The table below lists the mean nearest-neighbour distance and band gap of 13 crystals that contain phosphorus, calculated with r2SCAN in GPAW.

```
crystal,structure,mean nearest-neighbour distance (Å),band gap (eV)
Al5InAs3P3,Cm,2.41,1.81
AlInP2,R3m,2.41,1.69
AlIn3P4,P-43m,2.45,1.69
Al4SbAs2P,I-42m,2.44,1.55
Zn2PI,P3m1,2.40,1.25
Na2Mg2SbP,Cm,2.72,0.85
Ba3P4,Fdd2,2.66,0.68
Ca2ZnP2,I4/mmm,2.47,0.63
In4As3P,Cm,2.60,0.30
TaNbAsP,Cm,2.56,0.00
Ta2NbMoP4,P3m1,2.51,0.00
Ta2AsP,Imm2,2.55,0.00
In2AsP,P4/mmm,2.79,0.00
```

The band gap and the mean nearest-neighbour distance tend to move in opposite directions: where the band gap is larger, the mean nearest-neighbour distance is mostly smaller. Na2Mg2SbP and Ta2NbMoP4 run against this tendency. Na2Mg2SbP has the larger band gap of the two (0.85 eV and 0.00 eV), while its mean nearest-neighbour distance is larger (2.72 Å and 2.51 Å).